Calculations with PET-OMAD-S in UPET 0.3.1 were carried out for 10 selenium-doped crystals. The table gives the resulting substitution energy and distance to the site's neighbours.

| crystal | crystal structure | defect | substitution energy (eV) | mean distance to neighbours (Å) |
|---|---|---|---|---|
| AlInSbP | R3m | Se-doped, cell of 28 atoms | -1.24 | 2.634 |
| NaMgAs | P4/nmm | Se-doped, cell of 24 atoms | -0.76 | 3.084 |
| HgCdTe2 | P-4m2 | Se-doped, cell of 32 atoms | -0.19 | 2.673 |
| RuAs2 | Pnnm | Se-doped, cell of 24 atoms | 0.02 | 2.472 |
| PdPtTe4 | P-3m1 | Se-doped, cell of 24 atoms | 0.12 | 2.583 |
| SiP | – | Se-doped, sheet, cell of 36 atoms | 0.26 | 2.394 |
| Ta3NbS8 | – | Se-doped, sheet, cell of 36 atoms | 0.40 | 2.597 |
| NbP | I4_1md | Se-doped, −2% biaxial strain in the (001) plane, cell of 36 atoms | 0.50 | 2.555 |
| WP2 | C2/m | Se-doped, cell of 36 atoms | 1.09 | 2.687 |
| Ca2AsCl | P3m1 | Se-doped, cell of 36 atoms | 1.43 | 2.849 |

The substitution energy and the distance to the site's neighbours do not appear to be related in any systematic way here. The substitution energy ranges from -1.24 eV for Se-doped AlInSbP to 1.43 eV for Se-doped Ca2AsCl. The defects are neutral, and each energy is referenced to the pure elements as the source or sink of the exchanged atoms.